### Table of films with (11-20) faces with computed ionisation energy, band gap and electron affinity

Here we have 14 films with (11-20) faces. Their ionisation energy, band gap and electron affinity were computed with HSE06, using VASP. The geometries come from an earlier relaxation with PBE.

```
crystal	crystal structure	film	ionisation energy (eV)	band gap (eV)	electron affinity (eV)
Al4C3(11-20)	R-3m	6.7 Å	5.24	2.24	3.0
Pb3SeS2(11-20)	P-3m1	4.3 Å	5.28	2.37	2.9
GaInAs2(11-20)	P3m1	8.4 Å	5.50	1.75	3.7
Ga2In2AsPN2(11-20)	–	8 Å, P at the surface	5.63	1.19	4.4
AlInAsP(11-20)	R3m	6.2 Å	5.69	1.11	4.6
NaCuCl2(11-20)	P3m1	4.1 Å	5.69	3.63	2.1
ZnHgTeSe(11-20)	R3m	6.6 Å	5.81	1.86	3.9
AlAs(11-20)	wurtzite	6.1 Å	5.91	1.66	4.2
Si3Sn(11-20)	P3m1	4.1 Å, H-capped	5.95	3.41	2.5
MgCd2O3(11-20)	P3m1	3.5 Å	6.51	3.07	3.4
Cd3SeS2(11-20)	P3m1	4.3 Å	6.51	2.97	3.5
LuYSe2F2(11-20)	R-3m	4.0 Å	6.97	3.71	3.3
NaAgBrCl(11-20)	R3m	4.1 Å	7.46	4.38	3.1
LuF3(11-20)	P-3m1	7.7 Å	10.39	8.75	1.6
```

The electron affinity and the band gap tend to move in opposite directions: where the electron affinity is larger, the band gap is mostly smaller. The tendency does not hold for MgCd2O3(11-20) and Al4C3(11-20). The electron affinity is 3.4 eV for MgCd2O3(11-20) and 3.0 eV for Al4C3(11-20), while the band gap is 3.07 eV and 2.24 eV respectively, so the band gap of MgCd2O3(11-20) is larger.